The density, volume per atom and formation energy of crystals that contain vanadium

The table below lists the density, volume per atom and formation energy of 13 crystals that contain vanadium, which I calculated with PET-MAD-S 1.6 in UPET. The mean atomic mass in the table is not a result of the calculations. It follows directly from the formula.

```
crystal,density (g/cm³),mean atomic mass (u),volume per atom (Å³),formation energy (eV/atom)
VWN2 (P-3m1),11.618,66,9.4,-0.7826
VWN2 (P-6m2),11.604,66,9.4,-0.8532
Ta2V3CN4 (Cm),10.037,58,9.6,-1.1752
HfVN2 (P-6m2),10.656,64,10.0,-1.5180
NbVC2 (R-3m),6.845,42,10.2,-0.6153
TaNb2VN4 (R3m),9.503,59,10.3,-1.1442
TaNb3VN5 (R3m),9.287,58,10.4,-1.1144
V3Pd (Pm-3n),7.890,65,13.6,-0.1333
V3Rh12Sb (Im-3m),11.318,94,13.8,-0.3726
HfTaV4 (R-3m),9.978,94,15.6,-0.0292
Hf2NbVSi4 (Pmmm),7.965,77,16.0,-0.3097
Zr3V2Ru3Si (P-6),7.896,79,16.5,-0.4346
V3Sb2 (R-3m),7.408,79,17.8,-0.2048
```

- As a rough rule, the larger the volume per atom, the higher the formation energy, with some exceptions.
- Not every pair fits. For Zr3V2Ru3Si and V3Pd the volume per atom is 16.5 Å³ and 13.6 Å³, the formation energy -0.4346 eV/atom and -0.1333 eV/atom, so Zr3V2Ru3Si has the lower formation energy in spite of its larger volume per atom.
- With 10.0 Å³ and 10.2 Å³, HfVN2 and NbVC2 are almost equal in volume per atom. Their formation energy, however, is -1.5180 eV/atom and -0.6153 eV/atom.
- At one end of the range in formation energy stands HfTaV4 with -0.0292 eV/atom, at the other HfVN2 with -1.5180 eV/atom.
- Among the 6 crystals that contain nitrogen, the formation energy averages -1.0979 eV/atom. Among the others it averages -0.2999 eV/atom.